Each of the 8 crystals of space group R32 that contain oxygen in the table was calculated with PBEsol using the unnamed code, and the columns give their lattice parameter c and minimum direct gap.

| crystal | c (Å) | minimum direct gap (eV) |
|---|---|---|
| CaZrAl2O6 | 12.519 | 3.74 |
| La2ZrPbO6 | 15.403 | 1.78 |
| BaHfAl2O6 | 13.073 | 3.25 |
| BaZrAl2O6 | 13.082 | 3.13 |
| SrZrAl2O6 | 12.742 | 3.60 |
| Sc2ZrPbO6 | 13.756 | 2.36 |
| BaTiAl2O6 | 13.279 | 1.69 |
| ZrAl2PbO6 | 12.879 | 2.80 |

Crystals with a larger lattice parameter c tend to have a smaller minimum direct gap, although the trend is not without exceptions. La2ZrPbO6 and BaTiAl2O6 show that the rule can fail. The lattice parameter c is larger for La2ZrPbO6 (15.403 Å) than for BaTiAl2O6 (13.279 Å), whereas the minimum direct gap is larger for La2ZrPbO6 (1.78 eV) than for BaTiAl2O6 (1.69 eV). The largest lattice parameter c in the table belongs to La2ZrPbO6 (15.403 Å), the smallest to CaZrAl2O6 (12.519 Å).